Crystals that contain oxygen: densities of states near the Fermi level

For 18 crystals that contain oxygen, the table gives the densities of states near the Fermi level as calculated with LDA (VWN). The calculations were run in FLEUR MaX-R8.1. These values were computed on structures that had already been relaxed with PBEsol. The mean atomic mass in the table is not a result of the calculations. It follows directly from the formula.

```
crystal	structure	mean atomic mass (u)	DOS within 0.2 eV of the Fermi level (states/eV per atom)
CdHgO2	P4/mmm	86.2	0.17
RuBiO3	R3c	71.6	0.63
TaO2	rutile	71.0	0.40
BiFeO3	R3c	62.6	0.67
Ba2RuSnO6	Fm-3m	59.0	0.46
CdCu2SnO4	P-3m1	52.8	0.55
CsLaTiNbO6	F-43m	50.9	0.22
TiIrO4	Cmmm	50.7	0.37
LaFeO3	cubic perovskite	48.6	0.50
TiTaGe2O6	Fm-3m	47.0	0.43
CoSbO3	P4mm	45.7	0.52
RuO2	rutile	44.4	0.57
NbO2	rutile	41.6	0.50
ZrNbO4	R-3m	41.4	0.91
Ca2TiReO6	Fm-3m	41.0	0.40
CuO	rock salt	39.8	0.71
AlInO3	cubic perovskite	38.0	0.28
CoAsO3	P4mm	36.4	0.49
```

Knowing the mean atomic mass of one of these crystals doesn't tell you much about its density of states near the Fermi level. Although NbO2 and ZrNbO4 are close in mean atomic mass (41.6 u against 41.4 u), their densities of states near the Fermi level are well apart, at 0.50 states/eV per atom and 0.91 states/eV per atom.